Crystals that contain aluminium: calculated refractive index and formation energy

For 7 crystals that contain aluminium, the table reports refractive index and formation energy as obtained from calculations with PBEsol. These calculations were carried out in VASP.

```
crystal            long-wavelength refractive index  formation energy (eV/atom)
Y2ScAlO6 (R-3)                                  2.1                       -3.51
CaAlSnBO6 (R3)                                  1.9                       -2.46
ScAlN2 (R-3m)                                   2.8                       -1.67
Sc3Al2InN6 (P31m)                               2.5                       -1.36
Sc2AlGaN4 (P3m1)                                2.5                       -1.34
Al2Au2SeS3 (C2)                                 2.8                       -0.58
GaAlP2 (P-4m2)                                  3.1                       -0.49
```

Crystals with a higher refractive index tend to have a higher formation energy. One exception concerns ScAlN2 and Sc2AlGaN4. Of the two, ScAlN2 has the higher refractive index, at 2.8 compared with 2.5. Its formation energy of -1.67 eV/atom is nevertheless lower than the -1.34 eV/atom found for Sc2AlGaN4.